The table below lists the substitution energy and gap between filled and empty levels of 7 manganese-doped crystals that contain sulfur, all calculated with r2SCAN in VASP.

```
crystal,crystal structure,defect,substitution energy (eV),gap between filled and empty levels (eV)
Cd4SeS3,Pmm2,"Mn-doped, cell of 32 atoms",-0.6,1.25
Zn2CdHgS4,P3m1,"Mn-doped, cell of 32 atoms",-0.3,1.16
Cu2ZnSnS4,I-4,"Mn-doped, cell of 32 atoms",-0.3,0.45
CdS,rock salt,"Mn-doped, cell of 32 atoms",-0.6,0.35
Cu2AgPS4,I-42m,"Mn-doped, cell of 32 atoms",0.1,0.22
CuCSN,R3m,"Mn-doped, cell of 32 atoms",0.6,0.00
AlTlS2,P6_3/mmc,"Mn-doped, cell of 32 atoms",1.0,0.00
```

Grouping the rows helps here: the crystals that contain cadmium, 3 in all, have a mean gap between filled and empty levels of 0.92 eV, and the others have a mean of 0.17 eV. On the whole, substitution energy and gap between filled and empty levels move in opposite directions here: a higher substitution energy usually comes with a smaller gap between filled and empty levels. An example that goes the other way: the substitution energy of Mn-doped Zn2CdHgS4 (-0.3 eV) is higher than that of Mn-doped CdS (-0.6 eV), and still Mn-doped Zn2CdHgS4 has a larger gap between filled and empty levels, 1.16 eV compared with 0.35 eV. These are neutral defects, and the energies assume atoms are exchanged with the pure elements.